Density, density of states near the Fermi level and mean nearest-neighbour distance for a set of crystals of space group R3m

This section reports the density, density of states near the Fermi level and mean nearest-neighbour distance of 8 crystals of space group R3m. The values were computed at the vdW-DF-cx level using SIESTA.

```
crystal	density (g/cm³)	DOS within 0.2 eV of the Fermi level (states/eV per atom)	mean nearest-neighbour distance (Å)
SrTiNi2As2	6.08	0.33	2.4434
SrTiNi2Sb2	6.55	0.25	2.5386
CuGeAsTe	5.57	0.29	2.4596
InBSbN	6.19	0.13	1.9055
AlInSbN	5.25	0.22	2.1749
Mg4SiPb	3.84	0.34	2.8497
NbS2	4.63	0.88	2.4747
AlAgSe2	4.76	0.15	2.4391
```

Where the density of states near the Fermi level is higher, the mean nearest-neighbour distance is mostly larger too. SrTiNi2As2 and SrTiNi2Sb2 run against this tendency. SrTiNi2As2 has the higher density of states near the Fermi level (0.33 states/eV per atom against 0.25 states/eV per atom), yet its mean nearest-neighbour distance is smaller (2.4434 Å against 2.5386 Å). The mean nearest-neighbour distance ranges from 1.9055 Å for InBSbN to 2.8497 Å for Mg4SiPb.